### Mean nearest-neighbour distance and band gap, computed for films with (11-20) faces

The following table gives mean nearest-neighbour distance and band gap for 10 films with (11-20) faces, as calculated by GPAW 26.7.0 at the PBEsol level.

<table>
<tr><th>crystal</th><th>crystal structure</th><th>film</th><th>mean nearest-neighbour distance (Å)</th><th>band gap (eV)</th></tr>
<tr><td>TaB2(11-20)</td><td>–</td><td>9 Å, Ta at the surface</td><td>1.9777</td><td>0.00</td></tr>
<tr><td>Ti(11-20)</td><td>hcp</td><td>7.2 Å</td><td>2.7219</td><td>0.00</td></tr>
<tr><td>SrCa2Si6(11-20)</td><td>–</td><td>12 Å, Sr at the surface</td><td>2.6012</td><td>0.00</td></tr>
<tr><td>CdSiTeC(11-20)</td><td>P3m1</td><td>3.9 Å</td><td>2.0254</td><td>1.43</td></tr>
<tr><td>SiSnC2(11-20)</td><td>R3m</td><td>6.6 Å</td><td>1.9020</td><td>0.44</td></tr>
<tr><td>Sn2SeS(11-20)</td><td>R-3m</td><td>6.2 Å</td><td>2.7896</td><td>0.00</td></tr>
<tr><td>Tl(11-20)</td><td>hcp</td><td>10.3 Å</td><td>3.2878</td><td>0.00</td></tr>
<tr><td>Ta2C(11-20)</td><td>–</td><td>8 Å, Ta at the surface</td><td>2.1195</td><td>0.00</td></tr>
<tr><td>TiMoC2(11-20)</td><td>R-3m</td><td>7.6 Å</td><td>2.0763</td><td>0.00</td></tr>
<tr><td>YAlO3(11-20)</td><td>R-3c</td><td>7.9 Å</td><td>1.9334</td><td>4.00</td></tr>
</table>

Mean nearest-neighbour distance ranges from 1.9020 Å for SiSnC2(11-20) to 3.2878 Å for Tl(11-20). The data show a general tendency for mean nearest-neighbour distance to fall as band gap rises. One exception: band gap is 1.43 eV for CdSiTeC(11-20) and 0.00 eV for TaB2(11-20), while mean nearest-neighbour distance is 2.0254 Å for CdSiTeC(11-20) and 1.9777 Å for TaB2(11-20), so the mean nearest-neighbour distance of CdSiTeC(11-20) is larger despite its larger band gap.